Formation energy and volume per atom across crystals of three elements

This table covers 10 crystals of three elements. It shows formation energy and volume per atom. These were computed with LDA, using VASP. Unlike the other columns, the mean atomic mass is not computed. The formula gives it.

```
crystal            formation energy (eV/atom)  mean atomic mass (u)  volume per atom (Å³)
Si4Se7S (P3m1)                         -0.403                  58.1                  20.3
CoPtSi4 (R-3m)                         -0.569                  61.1                  14.0
Ge5Sn2S7 (C2/m)                        -0.398                  58.9                  20.1
CoP6Te2 (P-62m)                         0.325                  55.6                  18.9
Hf2AlN (P6_3/mmc)                      -1.331                  99.5                  15.1
VSbC2 (R3m)                             0.849                  49.2                  16.0
LaGa3Cu (I-4m2)                        -0.560                  82.3                  18.0
MnNi2Sn (Heusler)                      -0.093                  72.8                  12.8
LaNiSi (I4_1md)                        -0.733                  75.2                  19.3
Al6Sb5As (P3m1)                        -0.171                  70.5                  27.7
```

The highest formation energy in the table belongs to VSbC2. The lowest belongs to Hf2AlN. There is a tendency here. A higher formation energy mostly means a lower mean atomic mass. The tendency does not hold for MnNi2Sn and Si4Se7S. The formation energy is -0.093 eV/atom for MnNi2Sn and -0.403 eV/atom for Si4Se7S. The mean atomic mass is 72.8 u for MnNi2Sn and 58.1 u for Si4Se7S, so higher for MnNi2Sn. Compare CoPtSi4 and LaGa3Cu. The formation energy is almost equal (-0.569 eV/atom, -0.560 eV/atom). The mean atomic mass is not (61.1 u, 82.3 u).

Keep in mind that LDA usually underestimates volumes a little. The densities are therefore a little high.